The table below lists the density of states near the Fermi level and work function of 10 films that contain nickel, all calculated with LDA in CP2K. These calculations start from structures that had already been relaxed with PBEsol.

```
crystal         crystal structure    film  DOS within 0.2 eV of the Fermi level (states/eV per atom)  work function (eV)
Ni3Mo2P(10-10)           P6_3/mmc   8.1 Å                                                        1.1               5.038
ZnAl4Ni(100)                 I422   6.0 Å                                                        0.4               4.388
ZnNiSn2(10-10)              P-3m1   7.2 Å                                                        0.7               4.447
NiSi2(111)               fluorite   9.3 Å                                                        0.4               4.585
Ni2SbAs(11-20)              P-6m2   9.4 Å                                                        0.6               4.851
InNi2Sb(100)               Pmn2_1   5.8 Å                                                        0.7               4.745
AlNi(11-20)                  P3m1   5.4 Å                                                        0.8               4.409
TiNiS2(010)                  Imm2  11.2 Å                                                        0.6               5.121
Ni4BiAs3(100)                Imm2   7.3 Å                                                        0.6               4.866
GaNi2Sb(100)               Pmn2_1   3.6 Å                                                        0.8               4.577
```

Comparing the density of states near the Fermi level and the work function column, we find no clear trend between them.